Volume per atom and minimum direct gap of crystals of space group P3m1

The table below lists the volume per atom and minimum direct gap of 7 crystals of space group P3m1, all calculated with PBEsol+U in Quantum ESPRESSO.

```
crystal    volume per atom (Å³)  minimum direct gap (eV)
BaTiTe3                   32.78                    0.587
BaTiO3                    13.67                    2.315
MgZnSeS                   22.47                    1.672
Zn2BeSeS2                 18.67                    2.025
MgZnO2                    11.88                    2.139
BaTiSe3                   26.37                    1.022
ZnHgS2                    22.30                    0.382
```

Of all the crystals in the table, BaTiTe3 has the largest volume per atom, 32.78 Å³, and MgZnO2 the smallest, 11.88 Å³. On the whole, the volume per atom is smaller where the minimum direct gap is larger. This is a tendency, not a strict law. Compare BaTiSe3 with ZnHgS2. The minimum direct gap is 1.022 eV for BaTiSe3 and 0.382 eV for ZnHgS2, so that of BaTiSe3 is larger. Even so, the volume per atom of BaTiSe3, 26.37 Å³, is larger than that of ZnHgS2, 22.30 Å³.